In the table below, 12 crystals that contain palladium are listed together with their maximum atomic spin moment and density of states near the Fermi level, which were calculated with LDA (VWN) using FLEUR. Prior to these calculations, all structures were relaxed with PBEsol.

| crystal | max. spin moment of an atom (μB) | DOS within 0.2 eV of the Fermi level (states/eV per atom) |
|---|---|---|
| Gd2Pd2Pb (P4/mbm) | 6.93 | 0.6 |
| SmCdPd (P-62m) | 5.61 | 5.1 |
| Mn2Pd5Pt (P4/mmm) | 3.77 | 1.1 |
| MnNi2Pd2Pt3 (Cmmm) | 3.27 | 1.4 |
| Fe3Pd2 (I4/mmm) | 2.83 | 0.8 |
| FeCoNiPd (Pmmm) | 2.81 | 0.8 |
| Fe4Co2NiPd (P4mm) | 2.76 | 1.0 |
| CoPdPt (Imm2) | 1.95 | 1.0 |
| CoNiPd (P-3m1) | 1.78 | 1.3 |
| Co5Pd2 (C2/m) | 1.77 | 1.1 |
| CoCuPd (P-3m1) | 1.70 | 1.0 |
| CeCdPd (P-62m) | 0.51 | 2.8 |

The density of states near the Fermi level ranges from 0.6 states/eV per atom for Gd2Pd2Pb to 5.1 states/eV per atom for SmCdPd. The density of states near the Fermi level and the maximum atomic spin moment do not appear to be related in any clear way here.